This table covers 11 point defects in crystals that contain platinum. The columns give change in volume per atom, distance to the site's neighbours and density of states near the Fermi level, calculated with optB88-vdW in CP2K.

| crystal | crystal structure | defect | change in volume (%) | mean distance to neighbours (Å) | DOS within 0.4 eV of the Fermi level (states/eV per atom) |
|---|---|---|---|---|---|
| AlPt3 | Cu3Au type | Pb-doped, cell of 32 atoms | 2.482 | 2.9032 | 0.6 |
| HfPtTeSe3 | Pm | 16.7% I | 4.980 | 2.9192 | 0.4 |
| Ni4Pt3SiGe3 | P3m1 | 11.1% Sb | 1.583 | 2.6789 | 0.4 |
| BaPtGe | P2_13 | 12.5% K | -0.276 | 3.8481 | 0.4 |
| NiPtSi2 | P4mm | 25% Au | 1.795 | 2.5673 | 0.3 |
| PtSnSe4 | P-3m1 | W-doped, cell of 24 atoms | -2.536 | 2.5604 | 0.3 |
| TiPt2SnSe8 | P3m1 | Al-doped, cell of 48 atoms | -2.242 | 2.6024 | 0.3 |
| PtSi | Pnma | 25% Ag | 3.754 | 2.7856 | 0.3 |
| Pt4Se7S | Pm | 14.3% As | -3.732 | 2.5473 | 0.2 |
| PtSeS | P3m1 | 25% P | -2.442 | 2.4096 | 0.2 |
| Pd4Pt2Si3 | Amm2 | 16.7% Sb | 5.652 | 2.6972 | 0.2 |

Crystals with a larger change in volume per atom mostly have a larger distance to the site's neighbours as well. Compare Pd4Pt2Si3 with 16.7% Sb and BaPtGe with 12.5% K. For Pd4Pt2Si3 with 16.7% Sb, the change in volume per atom is 5.652 %, for BaPtGe with 12.5% K it is -0.276 %. So the change in volume per atom of Pd4Pt2Si3 with 16.7% Sb is larger. But the distance to the site's neighbours of Pd4Pt2Si3 with 16.7% Sb, 2.6972 Å, is smaller than that of BaPtGe with 12.5% K, 3.8481 Å.